Calculated density, volume per atom and density of states near the Fermi level of crystals of space group C2/m

The table lists the density, volume per atom and density of states near the Fermi level of 15 crystals of space group C2/m, calculated with optB88-vdW in CP2K. The mean atomic mass is not a result of the calculations but follows directly from the formula.

```
crystal      mean atomic mass (u)  density (g/cm³)  volume per atom (Å³)  DOS within 0.2 eV of the Fermi level (states/eV per atom)
NiCu5                       62.74            8.731                11.932                                                       0.43
AlBP2                       24.93            2.778                14.905                                                       0.28
TiAl6W                      49.20            5.289                15.448                                                       0.23
Ti2SiGe                     49.11            5.204                15.672                                                       0.56
TiTaAl6                     48.84            5.077                15.973                                                       0.32
TiNbAl6                     37.83            3.910                16.067                                                       0.34
Hf2SiGe                    114.42           10.212                18.607                                                       0.41
MgAg2                       80.02            7.122                18.656                                                       0.26
Zr2SiGe                     70.79            6.105                19.255                                                       0.41
TaPt2S6                     84.83            7.175                19.633                                                       0.53
BaNi2As2                    80.91            6.505                20.654                                                       0.71
Sr2Zr2GaIr4                132.92           10.481                21.058                                                       0.56
NbSnSe4                     87.92            5.649                25.845                                                       0.46
WSn2Se6                     99.45            6.359                25.972                                                       0.50
HfTeSe                     128.35            7.423                28.711                                                       0.08
```

A higher mean atomic mass is, for the most part, accompanied by a larger volume per atom. Compare NiCu5 and TiNbAl6: the first has the higher mean atomic mass, 62.74 u against 37.83 u, but its volume per atom is smaller, 11.932 Å³ against 16.067 Å³. The comparison of Hf2SiGe with BaNi2As2 gives one more exception. The mean atomic mass is higher for Hf2SiGe (114.42 u) than for BaNi2As2 (80.91 u), whereas Hf2SiGe's volume per atom of 18.607 Å³ is smaller than the 20.654 Å³ found for BaNi2As2.